Below are maximum gap near the Fermi level and maximum atomic spin moment for 13 point defects in crystals that contain chlorine. Every value is a calculated result. The calculations used HSE06@PBE and were run in GPAW 26.7.0. The crystal structures were relaxed beforehand with r2SCAN.

| crystal | crystal structure | defect | max. gap near the Fermi level (eV) | max. spin moment of an atom (μB) |
|---|---|---|---|---|
| BaClF | P4/nmm | 25% O | 3.700 | 0.47 |
| SrClF | P4/nmm | S-doped, cell of 24 atoms | 4.107 | 0.43 |
| KNaCl2 | P4/mmm | Se-doped, cell of 32 atoms | 2.973 | 0.36 |
| CaCl2 | Pnnm | 12.5% Sb | 2.279 | 0.35 |
| KAuCl4 | P2_1/c | Au vacancy (site 2 of 2), cell of 23 atoms | 1.697 | 0.35 |
| CdCl2 | – | 25% Sb, sheet | 1.878 | 0.35 |
| PbCl2 | Pnma | 12.5% Sb | 2.248 | 0.32 |
| NaCl | rock salt | Cl interstitial, cell of 33 atoms | 3.293 | 0.22 |
| GaTeCl | – | Sn-doped, sheet, cell of 36 atoms | 1.258 | 0.14 |
| LaCl3 | P6_3/m | Cl vacancy, cell of 23 atoms | 4.800 | 0.10 |
| AlCl3 | – | Cl vacancy, sheet, cell of 31 atoms | 3.454 | 0.09 |
| BaCl2 | Pnma | Cl vacancy (12-fold site), cell of 23 atoms | 4.739 | 0.02 |
| CsKHCl | P4mm | H vacancy, cell of 31 atoms | 2.509 | 0.01 |

The maximum atomic spin moment ranges from 0.01 μB for the H vacancy in CsKHCl to 0.47 μB for BaClF with 25% O. Knowing the maximum atomic spin moment of a crystal in this table says little about its maximum gap near the Fermi level.